### Crystals of three elements compared by density and mean nearest-neighbour distance

For 11 crystals of three elements, the table gives density and mean nearest-neighbour distance. The values come from PET-OMat-S calculations that I run in UPET. No calculation goes into the mean atomic mass. The formula fixes it.

| crystal | structure | density (g/cm³) | mean atomic mass (u) | mean nearest-neighbour distance (Å) |
|---|---|---|---|---|
| Ga2Cd3Pt3 | Pm | 11.1 | 133 | 2.637 |
| CdNiGe8 | C222 | 6.6 | 75 | 2.531 |
| AlCuO2 | R-3m | 5.0 | 31 | 1.891 |
| EuCO3 | R3m | 5.2 | 42 | 1.552 |
| CoPtB2 | P2_1/m | 12.2 | 69 | 2.037 |
| Fe3Co2Pd | P4/mmm | 8.8 | 65 | 2.492 |
| LiNbN2 | R-3m | 5.0 | 32 | 2.162 |
| ZnCu2O4 | spinel | 5.8 | 37 | 1.989 |
| Ti3SiN2 | Amm2 | 4.0 | 33 | 2.102 |
| YAgTe2 | P-42_1m | 6.3 | 113 | 2.936 |
| TiAl2Rh | Pmc2_1 | 5.7 | 51 | 2.650 |

The mean nearest-neighbour distance is largest for YAgTe2, at 2.936 Å, and smallest for EuCO3, at 1.552 Å. As a rule, though not a strict one, a crystal with a larger mean nearest-neighbour distance also has a higher mean atomic mass. LiNbN2 and EuCO3 go against this: LiNbN2 has the larger mean nearest-neighbour distance (2.162 Å against 1.552 Å), yet its mean atomic mass is lower, 32 u against 42 u. Nearly the same mean nearest-neighbour distance, 2.637 Å for Ga2Cd3Pt3 and 2.650 Å for TiAl2Rh, comes here with clearly different values of mean atomic mass: 133 u and 51 u.